This entry collects density of states near the Fermi level, mean nearest-neighbour distance and work function for 7 films that contain tin. None of the values is measured: I calculated all of them in GPAW 26.7.0 with PBEsol.

| crystal | crystal structure | film | DOS within 0.2 eV of the Fermi level (states/eV per atom) | mean nearest-neighbour distance (Å) | work function (eV) |
|---|---|---|---|---|---|
| Ti2HgSn(110) | Pmmm | 7.3 Å | 1.330 | 2.84 | 4.279 |
| Ti2Ge2SnSb(100) | – | 7 Å, Sn at the surface | 0.890 | 2.68 | 4.203 |
| NiAg2Sn(100) | P4/nmm | 6.3 Å | 0.612 | 2.64 | 4.572 |
| AlGa2Co4Sn(110) | – | 8 Å, Sn at the surface | 0.571 | 2.43 | 4.616 |
| Mo6SiSn(0001) | – | 9 Å, Si at the surface | 0.538 | 2.64 | 4.809 |
| Ga10Sn3C2(0001) | – | 12 Å, Sn at the surface | 0.477 | 2.20 | 4.775 |
| Si2GeSnC2(11-20) | P3m1 | 5.2 Å | 0.309 | 1.96 | 4.724 |

On the whole, the work function is smaller where the density of states near the Fermi level is higher. Mo6SiSn(0001) has a higher density of states near the Fermi level than Si2GeSnC2(11-20) (0.538 states/eV per atom against 0.309 states/eV per atom), yet its work function is larger: 4.809 eV against 4.724 eV. The work function ranges from 4.203 eV for Ti2Ge2SnSb(100) to 4.809 eV for Mo6SiSn(0001).